## Results for crystals that contain aluminium: minimum optical phonon frequency and Debye temperature

Each of the 11 crystals that contain aluminium in the table was calculated with PET-OMat-S in UPET 0.3.1, and the columns give the resulting minimum optical phonon frequency and Debye temperature.

```
crystal,min. optical phonon at Γ (cm⁻¹),elastic Debye temperature (K)
TiAlMoC (P-3m1),88.7,622.16
TiAl4Ag2Mo (P4/mmm),66.0,320.04
Mg2AlCuSe4 (I-42m),68.5,274.50
Al4NiCu2Ru (Pmmm),107.6,461.88
Ti3AlCu2 (P4/mmm),107.6,379.97
Al3CoNiCu (P4mm),126.8,496.12
ZrZnAl2N4 (Pm),128.0,581.53
Al3CoNi (R3m),104.2,454.35
ScAl3Ga2N6 (Cm),142.6,682.59
TiNb2Al9 (C2/m),139.3,603.55
Al3Co (R-3m),116.5,486.46
```

The Debye temperature generally follows the minimum optical phonon frequency: a higher minimum optical phonon frequency mostly comes with a higher Debye temperature. Compare Al3Co and TiAlMoC: the minimum optical phonon frequency is 116.5 cm⁻¹ for Al3Co and 88.7 cm⁻¹ for TiAlMoC, yet the Debye temperature of Al3Co, 486.46 K, is lower than that of TiAlMoC, 622.16 K. Averaged over the 4 crystals that contain copper, the Debye temperature is 403.12 K, compared with 535.81 K for the rest. Of all entries, ScAl3Ga2N6 has the highest Debye temperature, 682.59 K, and Mg2AlCuSe4 the lowest, 274.50 K.